Each row is one of 9 crystals that contain oxygen, with its density, band gap and mean nearest-neighbour distance as calculated with optB86b-vdW in VASP 6.6.1.

```json
[
  {"crystal": "SrCd3O4", "structure": "Pm-3m", "density (g/cm³)": 7.13, "band gap (eV)": 0.000, "mean nearest-neighbour distance (Å)": 2.42},
  {"crystal": "TiCdSeO2", "structure": "P4/mmm", "density (g/cm³)": 5.72, "band gap (eV)": 0.000, "mean nearest-neighbour distance (Å)": 2.23},
  {"crystal": "ZnCd2O3", "structure": "P-6m2", "density (g/cm³)": 6.47, "band gap (eV)": 0.000, "mean nearest-neighbour distance (Å)": 2.18},
  {"crystal": "BaTiO3", "structure": "cubic perovskite", "density (g/cm³)": 6.01, "band gap (eV)": 1.712, "mean nearest-neighbour distance (Å)": 2.17},
  {"crystal": "TiPbSO2", "structure": "Amm2", "density (g/cm³)": 6.72, "band gap (eV)": 1.084, "mean nearest-neighbour distance (Å)": 2.13},
  {"crystal": "Sr2TiSnO6", "structure": "Pmm2", "density (g/cm³)": 5.65, "band gap (eV)": 2.221, "mean nearest-neighbour distance (Å)": 2.11},
  {"crystal": "HfSnO4", "structure": "I4_1/a", "density (g/cm³)": 8.82, "band gap (eV)": 3.008, "mean nearest-neighbour distance (Å)": 2.02},
  {"crystal": "Li2InRhO4", "structure": "P-3m1", "density (g/cm³)": 4.83, "band gap (eV)": 0.380, "mean nearest-neighbour distance (Å)": 1.86},
  {"crystal": "SiGeN2O", "structure": "Cc", "density (g/cm³)": 3.70, "band gap (eV)": 3.549, "mean nearest-neighbour distance (Å)": 1.71}
]
```

Averaging the band gap over the 3 crystals that contain cadmium gives 0.000 eV. Over the others it gives 1.992 eV. On the whole, band gap and mean nearest-neighbour distance pull in opposite directions, in the sense that crystals whose band gap is larger mostly have a smaller mean nearest-neighbour distance. One exception is BaTiO3 against Li2InRhO4: BaTiO3 has the larger band gap (1.712 eV against 0.380 eV), yet its mean nearest-neighbour distance is larger, 2.17 Å against 1.86 Å.